This table covers 15 single layers that contain sulfur. For each, it gives the band gap and electron affinity. We calculated them with TPSS in VASP. The geometries come from an earlier relaxation with PBEsol.

```
crystal	band gap (eV)	electron affinity (eV)
HfS2	1.3	5.14
WMoS2O2	1.3	4.28
PtSnS4	1.4	4.76
PtSnSe2S2	0.9	4.62
GeS	1.4	3.14
Hf4SeS7	1.1	5.17
BiPS3	0.8	4.78
GaBiS3	1.9	4.17
Hf2Se3S	0.6	5.07
PbS	1.7	2.61
BiAsS3	1.5	4.40
BiSbS3	1.6	4.27
Bi2S3	1.6	4.27
Sb2S3	1.3	4.07
In2S3	2.0	3.96
```

The smallest electron affinity belongs to PbS (2.61 eV). The largest belongs to Hf4SeS7 (5.17 eV). There is an inverse trend between the electron affinity and the band gap. Crystals with a larger electron affinity mostly show a smaller band gap. An exception is BiAsS3. Its electron affinity of 4.40 eV is larger than the 4.07 eV of Sb2S3. Its band gap of 1.5 eV is larger than the 1.3 eV of Sb2S3. We can split the table in two. The 3 crystals that contain hafnium average 5.13 eV in electron affinity. The others average 4.11 eV.